**Single layers: work function and mean nearest-neighbour distance**

LDA calculations in Quantum ESPRESSO supplied the work function and mean nearest-neighbour distance of the 16 single layers in the following table.

| crystal | work function (eV) | mean nearest-neighbour distance (Å) |
|---|---|---|
| ZrTe2 | 5.087 | 2.86 |
| NbTe2 | 5.224 | 2.77 |
| TaTe2 | 5.117 | 2.77 |
| TiNbSe | 4.540 | 2.62 |
| NbBiSe4 | 5.749 | 2.61 |
| NbSe2 | 5.769 | 2.57 |
| Cl | 6.483 | 2.54 |
| TiSnSe2S2 | 6.087 | 2.47 |
| As | 4.148 | 2.45 |
| MoSeS | 5.508 | 2.42 |
| TaWMoS6 | 5.978 | 2.39 |
| NbWMoS6 | 6.060 | 2.39 |
| VWMoS6 | 6.019 | 2.35 |
| VS2 | 5.661 | 2.31 |
| NiO | 5.195 | 1.85 |
| C | 4.484 | 1.41 |

Whether the work function is high or low tells little about the mean nearest-neighbour distance of these crystals. TaTe2 and NiO have almost the same work function (5.117 eV and 5.195 eV) but a clearly different mean nearest-neighbour distance (2.77 Å and 1.85 Å).